## Results for point defects in crystals that contain oxygen: maximum gap near the Fermi level and maximum atomic spin moment

Listed are 11 point defects in crystals that contain oxygen with their maximum gap near the Fermi level and maximum atomic spin moment, as calculated by PBE in GPAW 26.7.0.

<table>
<tr><th>crystal</th><th>crystal structure</th><th>defect</th><th>max. gap near the Fermi level (eV)</th><th>max. spin moment of an atom (μB)</th></tr>
<tr><td>CaMn2O4</td><td>Fddd</td><td>Ge-doped, cell of 28 atoms</td><td>0.521</td><td>4.25</td></tr>
<tr><td>MnCr2O4</td><td>spinel</td><td>Cr-on-Mn antisite, cell of 28 atoms</td><td>0.415</td><td>4.16</td></tr>
<tr><td>Ba2SrTi3O9</td><td>P3m1</td><td>Fe-doped, cell of 30 atoms</td><td>0.816</td><td>3.17</td></tr>
<tr><td>InNi2SbO6</td><td>R3</td><td>Sb-on-Ni antisite (site 2 of 2), cell of 40 atoms</td><td>0.579</td><td>1.56</td></tr>
<tr><td>Mg2NbAlO6</td><td>R3</td><td>Cu-doped, cell of 40 atoms</td><td>2.427</td><td>0.61</td></tr>
<tr><td>ZrO2</td><td>C2/m</td><td>12.5% Y</td><td>4.064</td><td>0.29</td></tr>
<tr><td>AlInCdO4</td><td>R3m</td><td>In vacancy, cell of 27 atoms</td><td>1.167</td><td>0.27</td></tr>
<tr><td>Si2N2O</td><td>Cmc2_1</td><td>Se-doped, cell of 30 atoms</td><td>2.540</td><td>0.24</td></tr>
<tr><td>SiGeN2O</td><td>Cm</td><td>25% Bi</td><td>2.334</td><td>0.19</td></tr>
<tr><td>SrTiO3</td><td>cubic perovskite</td><td>Sr-on-Ti antisite, cell of 35 atoms</td><td>2.454</td><td>0.08</td></tr>
<tr><td>TiSiO4</td><td>F-43m</td><td>25% Al</td><td>4.069</td><td>0.06</td></tr>
</table>

- A larger maximum gap near the Fermi level mostly goes with a smaller maximum atomic spin moment.
- An exception is seen for ZrO2 with 12.5% Y and SiGeN2O with 25% Bi: ZrO2 with 12.5% Y has the larger maximum gap near the Fermi level of the two (4.064 eV against 2.334 eV), yet its maximum atomic spin moment is larger (0.29 μB against 0.19 μB).
- The maximum gap near the Fermi level is largest for TiSiO4 with 25% Al, with 4.069 eV, and smallest for the Cr-on-Mn antisite in MnCr2O4, with 0.415 eV.